Using the unnamed code with rVV10, we calculated the density, volume per atom and band gap of 9 crystals of space group C2/m that contain oxygen. The table summarises these values. We should keep in mind that the mean atomic mass comes from the formula alone, not from the calculations.

```
crystal    density (g/cm³)  volume per atom (Å³)  band gap (eV)  mean atomic mass (u)
CoH2O2               3.773                  8.18            0.4                 18.59
RuC3Br2O3            3.303                 19.26            2.0                 38.32
NiH2O2               3.891                  7.91            1.1                 18.54
Sn2O3                5.896                 16.08            0.9                 57.08
SbBr3O               4.880                 25.69            0.0                 75.49
MnH2O2               3.282                  9.00            0.7                 17.79
TaBr3O               5.820                 24.92            1.7                 87.33
H4C9N2O              1.689                  9.59            1.4                  9.76
NbBr3O               4.660                 24.85            1.3                 69.72
```

There is a general tendency for the volume per atom to be larger in crystals whose mean atomic mass is higher. Not every pair follows this. Although CoH2O2 has a higher mean atomic mass than H4C9N2O (18.59 u against 9.76 u), its volume per atom is smaller (8.18 Å³ against 9.59 Å³). Averaged over the 4 crystals that contain bromine, the volume per atom is 23.68 Å³, compared with 10.15 Å³ for the remaining crystals.